### Calculated density of states near the Fermi level, maximum atomic spin moment, work function and surface energy of films with (100) faces

The following table contains the density of states near the Fermi level, maximum atomic spin moment, work function and surface energy of 9 films with (100) faces. All values are calculated, using PBEsol in VASP.

```
crystal	crystal structure	film	DOS within 0.2 eV of the Fermi level (states/eV per atom)	max. spin moment of an atom (μB)	work function (eV)	surface energy (J/m²)
MnFe5(100)	C2/m	10.2 Å	1.17	2.512	4.355	3.11
Ni5Pd2(100)	C2/m	12.0 Å	1.65	0.847	4.766	2.49
Co2Pd(100)	Immm	5.2 Å	1.11	1.984	4.538	2.32
TiAu2(100)	I4/mmm	5.1 Å	0.96	0.815	4.328	2.00
ThMn2Ge2(100)	I4/mmm	4.0 Å	1.03	2.293	4.238	1.88
YMnSi(100)	P4/nmm	9.7 Å	0.84	2.297	3.559	1.82
MgMnGe(100)	P4/nmm	9.6 Å	0.71	2.792	4.307	1.54
CaRuO3(100)	Pnma	11.1 Å	0.65	1.167	4.617	1.39
NbVSe4(100)	Cmmm	8.7 Å	0.49	1.313	5.080	0.36
```

Crystals with a higher surface energy tend to have a higher density of states near the Fermi level as well. The tendency does not hold for MnFe5(100) and Ni5Pd2(100). Although the surface energy of MnFe5(100) is higher (3.11 J/m², compared with 2.49 J/m²), its density of states near the Fermi level of 1.17 states/eV per atom is lower than the 1.65 states/eV per atom of Ni5Pd2(100).